**Grüneisen parameter, isotopically pure lattice thermal conductivity at 300 K and maximum zone-centre phonon frequency without LO shift for crystals of space group I4_1/amd**

Below are 7 crystals of space group I4_1/amd with their Grüneisen parameter, isotopically pure lattice thermal conductivity at 300 K and maximum zone-centre phonon frequency without LO shift. All values are calculated: PBEsol, run in VASP.

| crystal | Grüneisen parameter at 300 K | lattice thermal conductivity at 300 K, single isotopes (W/(m K)) | max. phonon at Γ, no LO shift (cm⁻¹) |
|---|---|---|---|
| Si2Sn | 1.43 | 41 | 434 |
| GeO2 | 0.89 | 32 | 797 |
| YVO4 | 0.67 | 8 | 899 |
| SnO2 | 0.60 | 20 | 724 |
| ZrO2 | 0.29 | 12 | 618 |
| LuPO4 | 0.86 | 15 | 1041 |
| ZrSiO4 | 0.70 | 21 | 999 |

The Grüneisen parameter ranges from 0.29 for ZrO2 to 1.43 for Si2Sn. Where the Grüneisen parameter is larger, the isotopically pure lattice thermal conductivity at 300 K is mostly higher as well. YVO4 and SnO2 go against this. YVO4 has the larger Grüneisen parameter (0.67 against 0.60), yet its isotopically pure lattice thermal conductivity at 300 K is lower: 8 W/(m K) against 20 W/(m K).